**Table of densities of states near the Fermi level for crystals that contain phosphorus**

This table gives calculated values of the densities of states near the Fermi level for 12 crystals that contain phosphorus, obtained with PBE in CP2K. Structural relaxation preceded the calculations and was done with PBEsol. The mean atomic masses are determined by the formulas, not by the calculations.

```
crystal   structure  mean atomic mass (u)  DOS within 0.2 eV of the Fermi level (states/eV per atom)
Y2TlP3        P-6m2                    79                                                       0.27
CaMnNiP2      I-4m2                    43                                                       0.56
Cu3Hg3P4      P-43m                    92                                                       0.64
Cr2WP3        P-6m2                    63                                                       0.54
MoP4           C2/c                    44                                                       0.08
SrAg4BiP        R3m                   108                                                       0.19
In2B2PN3       Amm2                    41                                                       0.39
WP2          Cmc2_1                    82                                                       0.18
GeP2Te4       I-4m2                    92                                                       0.49
In2W2PC        Amm2                   107                                                       0.52
Y2PCl3       P4/mmm                    53                                                       0.25
Ta2NbWP4       P3m1                    95                                                       0.29
```

Here the density of states near the Fermi level and the mean atomic mass do not vary together in any recognizable way. The density of states near the Fermi level is highest for Cu3Hg3P4 (0.64 states/eV per atom) and lowest for MoP4 (0.08 states/eV per atom).